# Comparison of crystals of space group P6_3/mmc that contain germanium by volume per atom and density of states near the Fermi level

The table below lists the volume per atom and density of states near the Fermi level of 10 crystals of space group P6_3/mmc that contain germanium. All values were calculated with PBE in VASP 6.6.1.

```
crystal  volume per atom (Å³)  DOS within 0.2 eV of the Fermi level (states/eV per atom)
Co2Ge                  11.561                                                      1.112
FeNiGe                 12.241                                                      1.029
MnNiGe                 12.674                                                      0.706
Ni2Ge                  11.952                                                      0.628
Pd2Ge                  15.339                                                      0.558
Pt2Ge                  15.986                                                      0.541
MgScGe                 19.229                                                      0.412
LaMoGe3                20.118                                                      0.379
LaInGe                 26.640                                                      0.357
LaTiGe3                20.631                                                      0.266
```

As a rough rule in this set, the higher the density of states near the Fermi level, the smaller the volume per atom, with some pairs breaking the pattern. Compare FeNiGe with Ni2Ge. The density of states near the Fermi level is 1.029 states/eV per atom for FeNiGe and 0.628 states/eV per atom for Ni2Ge, so FeNiGe has the higher density of states near the Fermi level. Even so, its volume per atom is larger: 12.241 Å³ against 11.952 Å³.